Electron affinity and ionisation energy for a set of films that contain vanadium

The table lists the electron affinity and ionisation energy of 9 films that contain vanadium, calculated with PBE in CP2K. The calculations used structures previously relaxed with PBEsol.

```json
[
  {"crystal": "Na3VO4(100)", "crystal structure": "I-42m", "film": "5.0 Å", "electron affinity (eV)": 1.90, "ionisation energy (eV)": 4.5},
  {"crystal": "Ca2VN3(001)", "crystal structure": "C2/c", "film": "11.5 Å", "electron affinity (eV)": 2.91, "ionisation energy (eV)": 4.5},
  {"crystal": "VGaC2(11-20)", "crystal structure": "P6_3mc", "film": "8.2 Å", "electron affinity (eV)": 3.89, "ionisation energy (eV)": 4.4},
  {"crystal": "VAlC2(11-20)", "crystal structure": "R3m", "film": "4.9 Å", "electron affinity (eV)": 4.02, "ionisation energy (eV)": 4.0},
  {"crystal": "V2Pt2SiPb(110)", "crystal structure": "–", "film": "8 Å, Pb at the surface", "electron affinity (eV)": 4.37, "ionisation energy (eV)": 4.4},
  {"crystal": "VGe2Sb(11-20)", "crystal structure": "R3m", "film": "3.6 Å", "electron affinity (eV)": 4.39, "ionisation energy (eV)": 4.7},
  {"crystal": "TiVO4(010)", "crystal structure": "Cmmm", "film": "6.5 Å", "electron affinity (eV)": 5.32, "ionisation energy (eV)": 5.4},
  {"crystal": "BiVO4(100)", "crystal structure": "P4/nbm", "film": "8.4 Å", "electron affinity (eV)": 5.74, "ionisation energy (eV)": 7.0},
  {"crystal": "HfVO4(100)", "crystal structure": "Cmmm", "film": "6.5 Å", "electron affinity (eV)": 5.82, "ionisation energy (eV)": 6.4}
]
```

Crystals with a higher ionisation energy tend to have a larger electron affinity. Na3VO4(100) and VAlC2(11-20) run against this tendency: Na3VO4(100) has the higher ionisation energy (4.5 eV against 4.0 eV), yet its electron affinity is smaller (1.90 eV against 4.02 eV). The 4 crystals that contain oxygen have a mean ionisation energy of 5.8 eV, the others one of 4.4 eV.